**Distance to the site's neighbours and maximum gap near the Fermi level for sulfur-doped crystals**

Below are 11 sulfur-doped crystals with their distance to the site's neighbours and maximum gap near the Fermi level. All values are calculated: r2SCAN, run in VASP.

```
crystal,crystal structure,defect,mean distance to neighbours (Å),max. gap near the Fermi level (eV)
PbPTe3,–,"S-doped, sheet, cell of 30 atoms",2.7165,0.730
SiC,wurtzite,"S-doped, cell of 36 atoms",2.2199,2.275
BP,zinc blende,"S-doped, cell of 54 atoms",1.9915,1.356
CaCd2P2,P-3m1,"S-doped, cell of 30 atoms",2.8941,1.130
Zn4CdSe5,R3m,"S-doped, cell of 30 atoms",2.4640,1.579
Al3In2As3P2,R3m,"S-doped, cell of 30 atoms",2.5011,0.803
Al3CuAs2Se2,P-4m2,"S-doped, cell of 32 atoms",2.4375,1.065
TiGa4O8,C2/m,"S-doped, cell of 26 atoms",2.2071,2.773
Y3Sc2Al2N7,R3m,"S-doped, cell of 42 atoms",2.5019,0.755
CsCl,rock salt,"S-doped, cell of 32 atoms",3.5434,4.019
Ga5BP6,P3m1,"S-doped, cell of 36 atoms",2.4127,0.817
```

Sorting by maximum gap near the Fermi level gives no clear order in the distance to the site's neighbours. Of all entries, S-doped CsCl has the largest distance to the site's neighbours (3.5434 Å) and S-doped BP the smallest (1.9915 Å).